Calculated density, mean nearest-neighbour distance and maximum atomic spin moment for crystals of space group Imma

Here are density, mean nearest-neighbour distance and maximum atomic spin moment for 6 crystals of space group Imma. None of these are measured. They were calculated with PBE in GPAW 26.7.0.

```
crystal   density (g/cm³)  mean nearest-neighbour distance (Å)  max. spin moment of an atom (μB)
Mn2ZnO4              5.21                                1.959                               4.1
NaMnFeO4             4.09                                1.982                               3.9
ScInFeS4             3.85                                2.413                               3.2
LaMnFe               7.82                                2.780                               2.5
YFeCu                6.98                                2.707                               1.8
NbVMn                7.71                                2.588                               0.8
```

As a rule, a higher density comes with a larger mean nearest-neighbour distance. The rule is not strict. The tendency does not hold for Mn2ZnO4 and ScInFeS4. The density is 5.21 g/cm³ for Mn2ZnO4 and 3.85 g/cm³ for ScInFeS4. The mean nearest-neighbour distance is 1.959 Å for Mn2ZnO4 and 2.413 Å for ScInFeS4, so smaller for Mn2ZnO4. The highest density in the table belongs to LaMnFe. The lowest belongs to ScInFeS4.